**Calculated density of states near the Fermi level and volume per atom of crystals of three elements**

For 21 crystals of three elements we computed the density of states near the Fermi level and volume per atom at the PBEsol level in the unnamed code. The results are given in the following table. Unlike the other columns, the mean atomic mass is simply worked out from the formula.

```
crystal            DOS within 0.2 eV of the Fermi level (states/eV per atom)  mean atomic mass (u)  volume per atom (Å³)
NbRhIr2 (P4/mmm)                                                       0.417                   145                 14.48
NiPtMo2 (Pmm2)                                                         0.808                   111                 13.91
ScZn2Au (Heusler)                                                      0.305                    93                 15.75
MnCrSb2 (Pnnm)                                                         0.566                    88                 18.97
Ga3Co2Ir (P4/mmm)                                                      0.421                    87                 12.26
ZrHf3C4 (P4/mmm)                                                       0.144                    84                 12.35
ZrNbGe4 (F222)                                                         0.314                    79                 16.70
Pr2SeO2 (P-3m1)                                                        2.608                    79                 18.36
Nb4As3P (Cm)                                                           0.157                    78                 16.74
Mo6Si2Ge (P-62m)                                                       0.586                    78                 14.59
K2Ga3Cd3 (R3m)                                                         0.376                    78                 23.50
Fe2CoPd2 (I4mm)                                                        0.796                    77                 12.70
AlCuRu2 (I-4m2)                                                        0.957                    73                 13.00
CoSbS (Pmn2_1)                                                         0.184                    71                 16.45
Si3Ge4Sn (R3m)                                                         0.078                    62                 22.95
TiNb2C (P6_3/mmc)                                                      1.133                    61                 14.74
Co6SiGe2 (P-6)                                                         1.332                    59                 11.07
Fe3CoNi3 (Imm2)                                                        1.022                    58                 10.75
VWO5 (I4mm)                                                            0.311                    45                 16.40
Na2PdH2 (I4/mmm)                                                       0.086                    31                 13.96
Si4GeC3 (Pm)                                                           0.130                    28                 12.46
```

For the density of states near the Fermi level, the range runs from 0.078 states/eV per atom for Si3Ge4Sn up to 2.608 states/eV per atom for Pr2SeO2. We see no clear link between the density of states near the Fermi level and the volume per atom for these crystals.